# Computed longitudinal speed of sound, shear modulus and formation energy for crystals of three elements

Calculated longitudinal speed of sound, shear modulus and formation energy (method PBEsol, code GPAW) are tabulated for 16 crystals of three elements.

| crystal | structure | longitudinal speed of sound (km/s) | shear modulus (GPa) | formation energy (eV/atom) |
|---|---|---|---|---|
| Al2InF9 | P-3m1 | 7.4 | 55.4 | -3.1541 |
| AlNiCu2 | P2/m | 5.6 | 51.0 | -0.2472 |
| GaCuSe2 | I-42d | 4.5 | 30.0 | -0.4621 |
| Ga3InAs4 | P-4m2 | 4.6 | 36.0 | -0.2674 |
| LiSrH3 | cubic perovskite | 6.1 | 49.6 | -0.5607 |
| Ga5CuS8 | P-42m | 4.8 | 29.4 | -0.6654 |
| AlGaCo | half-Heusler | 5.8 | 48.1 | -0.2304 |
| TiAl2Rh | P3m1 | 6.0 | 59.4 | -0.3807 |
| In3AsP2 | P3m1 | 4.5 | 30.8 | -0.2096 |
| Sn3PbS4 | Pm-3m | 4.2 | 32.4 | -0.4724 |
| Ga5InAs6 | P3m1 | 4.6 | 36.5 | -0.2788 |
| GaAsS4 | I-4 | 3.4 | 13.5 | -0.2601 |
| Ti3SiC2 | P6_3/mmc | 9.3 | 150.5 | -0.9120 |
| Ca3CdO4 | Pm-3m | 6.9 | 73.4 | -2.5463 |
| Ga3In2As5 | C2 | 4.4 | 33.1 | -0.2609 |
| PtWMo2 | P4/mmm | 5.5 | 130.6 | -0.0779 |

Ti3SiC2 marks the upper end of the longitudinal speed of sound range with 9.3 km/s, and GaAsS4 the lower end with 3.4 km/s. Where the shear modulus is higher, the longitudinal speed of sound is usually higher too. The trend does not hold for Ga3In2As5 compared with Ga5CuS8. With a shear modulus of 33.1 GPa against 29.4 GPa, Ga3In2As5 still has the lower longitudinal speed of sound, 4.4 km/s against 4.8 km/s.